For 12 crystals of four elements, the elastic constant C33, formation energy and elastic constant C44 were calculated with PET-MAD-S 1.6, using UPET. The table collects the results.

| crystal | C33 (GPa) | formation energy (eV/atom) | C44 (GPa) |
|---|---|---|---|
| Zr2Mo2SiC3 (P6_3mc) | 275.46 | -0.529 | 162.35 |
| Si4Ge3SnC8 (R3m) | 461.70 | 0.117 | 136.78 |
| TiAlIrRu (P4mm) | 394.03 | -0.989 | 99.59 |
| GaBSbAs (R3m) | 191.48 | -0.034 | 50.27 |
| ZnCu2GeSe4 (I-4) | 83.36 | -0.440 | 37.94 |
| Si2Ge3Sn2C (R3m) | 159.36 | 0.264 | 35.40 |
| Li2CdSiSe4 (I-4) | 49.54 | -0.973 | 22.92 |
| Zn5HgTe5S (P3m1) | 98.84 | -0.539 | 19.20 |
| CdPbTeSe (R3m) | 69.73 | -0.556 | 18.47 |
| Mg2Cd4HgSe7 (R3m) | 78.44 | -0.891 | 13.99 |
| Mg3Hg3Te4Se2 (P3m1) | 70.55 | -0.731 | 12.12 |
| Hg6TeSe2S3 (P3m1) | 81.85 | -0.213 | 11.29 |

The elastic constant C44 and the elastic constant C33 tend to rise together: a higher elastic constant C44 usually comes with a higher elastic constant C33. Li2CdSiSe4 and Hg6TeSe2S3 go against the tendency. With 22.92 GPa against 11.29 GPa, the elastic constant C44 of Li2CdSiSe4 is higher, while its elastic constant C33, 49.54 GPa, is lower than that of Hg6TeSe2S3, 81.85 GPa.